# Results for crystals that contain rubidium: band gaps

The table below lists the band gaps of 10 crystals that contain rubidium, calculated with HSE06 in VASP. The geometries were taken from an earlier relaxation carried out with LDA. The mean atomic mass requires no calculation of the crystal, as it is fixed by the chemical formula.

```
crystal                    band gap (eV)  mean atomic mass (u)
RbF (rock salt)                     8.06                 52.23
RbNiF3 (cubic perovskite)           6.30                 40.23
Rb4WSeO6 (P3)                       3.85                 58.39
Rb2Te (antifluorite)                2.85                 99.51
RbCuPb2Cl6 (P4/mmm)                 2.65                 77.61
Rb2Te (P6_3/mmc)                    2.54                 99.51
RbNaPb2Cl6 (P4/mmm)                 2.36                 73.56
RbKPb2Cl6 (P4/mmm)                  2.34                 75.17
RbLiPb2Cl6 (P4/mmm)                 2.25                 71.95
RbNa5S6 (Amm2)                      1.91                 32.73
```

At the two ends of the range in band gap are RbNa5S6, with 1.91 eV, and RbF, with 8.06 eV. For the crystals listed, the band gap gives no reliable indication of the mean atomic mass.